Bulk modulus, elastic constant C13 and density for a set of crystals of three elements

The table lists 15 crystals of three elements together with their bulk modulus, elastic constant C13 and density, calculated with SevenNet-l3i5+D3(BJ) in SevenNet.

| crystal | bulk modulus (GPa) | C13 (GPa) | density (g/cm³) |
|---|---|---|---|
| GePbBr6 (P312) | 11.1 | 4.3 | 4.7 |
| Sn4SeS7 (P3m1) | 32.8 | 11.1 | 4.6 |
| ZrTiS4 (P-3m1) | 41.5 | 11.7 | 3.7 |
| SnSeS (P3m1) | 32.1 | 13.8 | 5.2 |
| Zn2PCl (P3m1) | 34.0 | 14.2 | 3.6 |
| SiSbTe3 (R-3) | 29.4 | 18.7 | 5.8 |
| ZnCdSe2 (R3m) | 53.8 | 40.2 | 5.4 |
| Sb2Te2S (R3m) | 49.8 | 41.0 | 6.3 |
| Al2CS (R3m) | 112.3 | 42.9 | 2.7 |
| Zn4CdS5 (R3m) | 72.6 | 48.7 | 4.3 |
| Li8GeO6 (R-3) | 102.7 | 51.5 | 3.1 |
| AlInP2 (I-42d) | 69.3 | 53.5 | 3.7 |
| Al2AsP (P-4m2) | 87.8 | 73.2 | 3.1 |
| Al3InO6 (R3) | 209.0 | 110.1 | 5.1 |
| ScAuO2 (R-3m) | 138.1 | 121.5 | 8.2 |

Crystals with a higher bulk modulus tend to have a higher elastic constant C13 as well. Of ZrTiS4 and SiSbTe3, it is ZrTiS4 that has the higher bulk modulus (41.5 GPa, against 29.4 GPa for SiSbTe3). Its elastic constant C13, however, is lower: 11.7 GPa against 18.7 GPa. Of the crystals listed, 3 contain oxygen. Their mean bulk modulus is 149.9 GPa, while that of the others is 52.2 GPa.